### The minimum direct gaps of crystals of space group P6_3mc that contain oxygen

The entries of the following table give the minimum direct gaps of 9 crystals of space group P6_3mc that contain oxygen, as computed with HSE06@PBE in GPAW 26.7.0. The crystal structures were not relaxed with the method used for the properties but, in a preceding step, with PBEsol. Of the quantities in the table, the mean atomic mass is the one that follows from the formula rather than from a calculation.

| crystal | mean atomic mass (u) | minimum direct gap (eV) |
|---|---|---|
| SiCO4 | 17.35 | 7.548 |
| Ca2SiO4 | 24.61 | 4.930 |
| SnSiO4 | 35.13 | 4.904 |
| MgZn4O5 | 36.58 | 2.888 |
| HfSiO4 | 45.10 | 6.396 |
| Zn2Sn3O8 | 47.30 | 3.285 |
| Zn2CdO3 | 48.53 | 1.646 |
| SiSn6O8 | 57.89 | 2.398 |
| SiPb6O8 | 93.29 | 3.259 |

Sorting the crystals by minimum direct gap reveals a general tendency for the mean atomic mass to be lower where the minimum direct gap is larger. The trend does not hold for every pair. For HfSiO4 the minimum direct gap is 6.396 eV, larger than the 4.904 eV of SnSiO4, but the mean atomic mass of HfSiO4 is 45.10 u, which is higher than the 35.13 u found for SnSiO4.

The minimum direct gap ranges from 1.646 eV for Zn2CdO3 to 7.548 eV for SiCO4. Although the minimum direct gap of Zn2Sn3O8 (3.285 eV) is close to that of SiPb6O8 (3.259 eV), the mean atomic mass is 47.30 u for the one and 93.29 u for the other.